**Computed mean nearest-neighbour distance, density of states near the Fermi level and density for crystals of four elements**

I calculated the mean nearest-neighbour distance, density of states near the Fermi level and density of 16 crystals of four elements with PBEsol in Quantum ESPRESSO and list the results in the table below. Note on the mass column: these values follow from the formulas and were not computed.

| crystal | structure | mean atomic mass (u) | mean nearest-neighbour distance (Å) | DOS within 0.2 eV of the Fermi level (states/eV per atom) | density (g/cm³) |
|---|---|---|---|---|---|
| BaCo2CN | Fmmm | 56.2 | 2.0421 | 0.55 | 5.665 |
| TiTa2NbC4 | Cmmm | 68.8 | 2.1923 | 0.33 | 10.677 |
| AlSbP2Cl2 | P2/m | 46.9 | 2.3783 | 0.24 | 3.557 |
| BaBiS2Br | I4mm | 98.1 | 2.9116 | 0.23 | 5.183 |
| Ba2LiOsO6 | Fm-3m | 56.8 | 2.1055 | 0.47 | 7.233 |
| TiNbAlC | P-3m1 | 44.9 | 2.3127 | 0.30 | 5.340 |
| Nb2VCN2 | P-3m1 | 46.1 | 2.1298 | 0.59 | 7.657 |
| YCd2PC | P4mm | 71.3 | 2.3584 | 0.16 | 6.117 |
| Zr2V2C3N | R-3m | 41.8 | 2.1760 | 0.51 | 6.553 |
| Ba2MgWS6 | Fm-3m | 67.5 | 2.5810 | 0.24 | 4.976 |
| Ba2TiNbS6 | P-3m1 | 60.8 | 2.6182 | 0.11 | 4.537 |
| CsLaTi2S6 | P-6m2 | 56.0 | 2.5775 | 0.28 | 4.403 |
| ZrTiMoC | P-6m2 | 61.8 | 2.3447 | 0.91 | 7.068 |
| Si4Ge2SnC3 | I-4m2 | 41.2 | 2.0671 | 0.14 | 4.515 |
| Al3GaAs2N2 | R3m | 41.1 | 2.0679 | 0.17 | 4.283 |
| Sr2MnFeO6 | P4/mmm | 38.2 | 2.0496 | 0.27 | 5.818 |

A higher density of states near the Fermi level mostly goes along with a higher density in this set. An exception is found for CsLaTi2S6 and YCd2PC: the density of states near the Fermi level of CsLaTi2S6 is higher (0.28 states/eV per atom against 0.16 states/eV per atom), yet its density is lower (4.403 g/cm³ against 6.117 g/cm³). The mean density of states near the Fermi level is 0.44 states/eV per atom for the 8 crystals that contain carbon and 0.25 states/eV per atom for those that do not.

Some of these crystals exist only on paper, and calculations like mine do not show whether all of them can be made.